## Net spin moment per atom and density of states near the Fermi level of crystals that contain bismuth

This entry gives net spin moment per atom and density of states near the Fermi level for 13 crystals that contain bismuth. The values come from SCAN calculations in VASP 6.6.1. Geometries were not relaxed here. They were taken from a relaxation with PBEsol. The mean atomic mass is not a calculated result. It follows from the formula.

```
crystal            mean atomic mass (u)  net moment per atom (μB)  DOS within 0.2 eV of the Fermi level (states/eV per atom)
TiAl2BiO6 (R32)                    40.7                      0.10                                                      0.293
Al2RuBiO6 (R3)                     46.0                      0.00                                                      0.592
Fe2RuBiO6 (R3)                     51.8                      0.10                                                      0.453
LaFe2BiO6 (R32)                    55.6                      0.88                                                      0.330
V2AuBiO6 (Pmm2)                    60.4                      0.17                                                      0.326
AlRuBi2O6 (C2/m)                   64.2                      0.00                                                      0.404
InCo4Bi (P-6m2)                    93.3                      0.85                                                      1.415
Ce2BiO2 (I4/mmm)                  104.2                      0.29                                                      1.000
VCrBi2 (P-3m1)                    130.2                      1.25                                                      0.412
BaMn2Bi2 (I4/mmm)                 133.0                      1.75                                                      0.730
SrMnPbBi (I4/mmm)                 139.7                      1.11                                                      0.683
SrFePbBi (I4/mmm)                 139.9                      0.78                                                      0.839
SmBi (rock salt)                  179.7                      2.72                                                      2.182
```

Mean net spin moment per atom: 0.22 μB for the 7 crystals that contain oxygen, 1.41 μB for the rest. There is a tendency here. Crystals with a larger net spin moment per atom usually have a higher mean atomic mass. LaFe2BiO6 goes against this: its net spin moment per atom is larger than that of Ce2BiO2 (0.88 μB against 0.29 μB), yet its mean atomic mass is lower (55.6 u against 104.2 u).